Crystals of space group Pbam: formation energies

Using PBE as implemented in VASP, the formation energies were computed for 10 crystals of space group Pbam. The table summarizes these values. While the other quantities were calculated, the mean atomic mass is obtained simply from the formula.

```
crystal,mean atomic mass (u),formation energy (eV/atom)
Sc2Mn2Os3B4,74,-0.460
Dy2CdCo2,111,-0.210
La2MnSi2,78,-0.439
TmCrB4,44,-0.699
Pr5In4Fe2,116,-0.257
Nb2Pd3S8,59,-0.717
SmCrB4,41,-0.591
Mn2Pt3Si2,107,-0.464
Ta2O5,63,-2.798
YCrB4,31,-0.672
```

In this set, Dy2CdCo2 stands at the top in formation energy, with -0.210 eV/atom, and Ta2O5 at the bottom, with -2.798 eV/atom. As a rule, though not without exceptions, the crystals whose mean atomic mass is higher are also those whose formation energy is higher. The comparison of Ta2O5 with SmCrB4 runs against this pattern. Although Ta2O5 has a higher mean atomic mass (63 u versus 41 u), its formation energy of -2.798 eV/atom is lower than that of SmCrB4 (-0.591 eV/atom).